For 9 bromine-doped crystals, the table gives the maximum gap near the Fermi level, change in volume per atom and distance to the site's neighbours as r2SCAN calculations in the unnamed plane-wave code yield them.

| crystal | crystal structure | defect | max. gap near the Fermi level (eV) | change in volume (%) | mean distance to neighbours (Å) |
|---|---|---|---|---|---|
| Ge4Te3S | Cm | Br-doped, cell of 32 atoms | 0.39 | 0.9 | 2.948 |
| NaSbSe2 | R-3m | Br-doped, cell of 64 atoms | 0.90 | 1.1 | 3.077 |
| Na4Li2MnCl8 | I4/mmm | Br-doped, cell of 30 atoms | 3.70 | 1.5 | 2.809 |
| GaP | zinc blende | Br-doped, cell of 32 atoms | 1.39 | 2.1 | 2.759 |
| Ga2S3 | Cc | Br-doped, cell of 30 atoms | 1.68 | 2.6 | 2.466 |
| AlGaCu2S4 | I-42m | Br-doped, cell of 32 atoms | 0.92 | 3.1 | 2.689 |
| MnIn2O4 | spinel | Br-doped, cell of 28 atoms | 0.79 | 5.1 | 2.697 |
| Ba5Ta4O15 | P-3m1 | Br-doped, cell of 24 atoms | 3.20 | 7.4 | 2.564 |
| SnO2 | Pbcn | Br-doped, cell of 24 atoms | 1.03 | 8.4 | 2.517 |

- On the whole, the distance to the site's neighbours falls as the change in volume per atom rises: where the change in volume per atom is larger, the distance to the site's neighbours is mostly smaller.
- Br-doped MnIn2O4 and Br-doped Ga2S3 run against this trend: Br-doped MnIn2O4 has the larger change in volume per atom (5.1 % against 2.6 %), yet its distance to the site's neighbours is larger, 2.697 Å against 2.466 Å.
- The 3 crystals that contain oxygen have a mean change in volume per atom of 7.0 %, the others one of 1.9 %.